**Table of point defects in crystals that contain titanium with density of states near the Fermi level, change in volume per atom and distance to the site's neighbours**

The following table holds density of states near the Fermi level, change in volume per atom and distance to the site's neighbours of 14 point defects in crystals that contain titanium, as computed with r2SCAN in VASP.

```
crystal      crystal structure                      defect  DOS within 0.4 eV of the Fermi level (states/eV per atom)  change in volume (%)  mean distance to neighbours (Å)
TiTa2NbAl12               Pmmm  Sc-doped, cell of 32 atoms                                                       0.28                  1.29                            2.855
TiMo2                     Fmmm                      25% Zr                                                       0.91                  2.75                            2.792
Ti6C5N                   P-3m1                    16.7% Hf                                                       0.19                  3.91                            2.258
HfTi2N3                  P-3m1  Zr-doped, cell of 24 atoms                                                       0.36                  0.32                            2.241
ZrTi2                    P-6m2  Mo-doped, cell of 36 atoms                                                       1.10                 -1.01                            2.912
HfTi2CN2                  Immm                      25% Bi                                                       0.37                 11.58                            2.410
TiPd2                   I4/mmm  Hf-doped, cell of 27 atoms                                                       0.59                  1.16                            2.916
TiS                    WC type  Sn-doped, cell of 36 atoms                                                       0.33                  2.51                            2.650
LaTi3Si4                    Pm                    12.5% Sb                                                       0.57                  2.52                            2.859
HfTiN2                   P-3m1                    16.7% Ta                                                       0.36                 -0.67                            2.224
Ti2WMoSi4                 Pmm2                    12.5% Sb                                                       0.49                  4.48                            2.891
ZrTi3Nb2N6              P4/mmm                     4.17% C                                                       0.41                  0.18                            2.134
ZrTiCN                  P4/mmm  Nb-doped, cell of 32 atoms                                                       0.32                  0.43                            2.280
ZrTi3N4                   Cmmm                       25% O                                                       0.37                  1.19                            2.272
```

We find no clear link between the change in volume per atom and the distance to the site's neighbours for these crystals. For the change in volume per atom, HfTi2CN2 with 25% Bi leads the table with 11.58 %, and Mo-doped ZrTi2 comes last with -1.01 %. We split the table: 3 crystals contain carbon and average 5.31 % for the change in volume per atom, the remaining ones 1.34 %.